Defect formation energy, maximum shift of a host atom and outward shift of the neighbours of tungsten vacancies

This table gives 15 tungsten vacancies with their defect formation energy, maximum shift of a host atom and outward shift of the neighbours, calculated in UPET with PET-MAD-S 1.6.

| crystal | crystal structure | defect | defect formation energy (eV) | max. shift of a host atom (Å) | mean outward shift of neighbours (Å) |
|---|---|---|---|---|---|
| RbW2O6 | Fm-3m | W vacancy, cell of 35 atoms | 12.9 | 0.18 | 0.14 |
| WMoN2 | P6_3/mmc | W vacancy, cell of 31 atoms | −0.7 | 0.18 | 0.05 |
| NbW3 | P4/mmm | W vacancy (next to 8 W), cell of 31 atoms | 4.1 | 0.05 | 0.02 |
| W2MoSeS5 | – | W vacancy (next to 5 S and 1 Se), sheet, cell of 26 atoms | 5.6 | 0.07 | 0.01 |
| TaW2Si6 | Fmmm | W vacancy, cell of 26 atoms | 3.9 | 0.05 | 0.00 |
| WMo2S6 | – | W vacancy, sheet, cell of 35 atoms | 6.0 | 0.07 | 0.00 |
| W | bcc | W vacancy, cell of 31 atoms | 3.2 | 0.02 | −0.02 |
| PtW | P4/mmm | W vacancy, cell of 31 atoms | 1.1 | 0.05 | −0.02 |
| WMoSi2Ge2 | Cmmm | W vacancy, cell of 35 atoms | 2.6 | 0.06 | −0.02 |
| WGe2 | I4/mmm | W vacancy, cell of 47 atoms | 1.8 | 0.04 | −0.03 |
| WMo2Si6 | C222 | W vacancy, cell of 35 atoms | 2.4 | 0.08 | −0.05 |
| TaW | CsCl type | W vacancy, cell of 31 atoms | 2.6 | 0.05 | −0.05 |
| TiW | Cmmm | W vacancy, cell of 31 atoms | 3.5 | 0.15 | −0.06 |
| WP | I4_1md | W vacancy, cell of 35 atoms | 0.2 | 0.08 | −0.07 |
| TaWB2 | R-3m | W vacancy, cell of 27 atoms | 4.4 | 0.11 | −0.11 |

Sorting by defect formation energy gives no clear trend in maximum shift of a host atom.

All defects are neutral, with energies referred to atoms exchanged with the pure elements.